## Calculated mean nearest-neighbour distance, band gap and surface energy for films that contain antimony

Here are 9 films that contain antimony, and for each one we've got the mean nearest-neighbour distance, band gap and surface energy, computed with PBE using VASP 6.6.1.

```
crystal             crystal structure    film  mean nearest-neighbour distance (Å)  band gap (eV)  surface energy (J/m²)
In2SbP(11-20)                     R3m   8.9 Å                                 2.64           0.86                   0.35
RuSb2(100)                       Pnnm   6.0 Å                                 2.56           0.00                   1.59
Na3Sb(10-10)                 P6_3/mmc  13.9 Å                                 3.00           0.00                   0.64
Al4SbAsP2(010)                     Cm  10.1 Å                                 2.41           0.70                   0.64
SrZrGaSb(010)                    Amm2   8.4 Å                                 2.88           0.00                   1.02
La4BiSb(100)                     I4mm   7.0 Å                                 3.32           0.00                   0.77
Ga2SbAs(11-20)                   P3m1  10.6 Å                                 2.52           0.71                   0.37
Al3Ga2SbAs4(11-20)                R3m   8.2 Å                                 2.49           0.98                   0.56
Mn2BiSb(11-20)                  P-6m2   8.4 Å                                 2.75           0.00                   0.79
```

Crystals with a larger mean nearest-neighbour distance mostly have a smaller band gap. In2SbP(11-20) and Al4SbAsP2(010) don't follow the trend. The mean nearest-neighbour distance of In2SbP(11-20) is 2.64 Å, that of Al4SbAsP2(010) 2.41 Å, yet In2SbP(11-20) has the larger band gap: 0.86 eV against 0.70 eV. Of all the crystals listed, La4BiSb(100) comes out with the largest mean nearest-neighbour distance, 3.32 Å, while Al4SbAsP2(010) has the smallest, 2.41 Å.